This section collects mean nearest-neighbour distance and density for 8 crystals that contain zinc. The values are results of PET-OMAD-S calculations carried out with UPET 0.3.1.

```
crystal	structure	mean nearest-neighbour distance (Å)	density (g/cm³)
Zn2Au	I4/mmm	2.69	12.18
Zn2CdTe3	P3m1	2.66	5.77
Zn4CdTe5	I-4m2	2.65	5.76
MgZn4Se5	R3m	2.45	4.90
MgZn2CdS4	Pm	2.36	3.85
MgZn4S5	R3m	2.33	3.73
K4ZnSbAs	R3m	2.98	2.58
K6ZnS4	P6_3mc	2.79	2.31
```

The mean nearest-neighbour distance does not follow the density in any evident way for this set of crystals. At the upper end of the mean nearest-neighbour distance column stands K4ZnSbAs with 2.98 Å. At the lower end stands MgZn4S5 with 2.33 Å.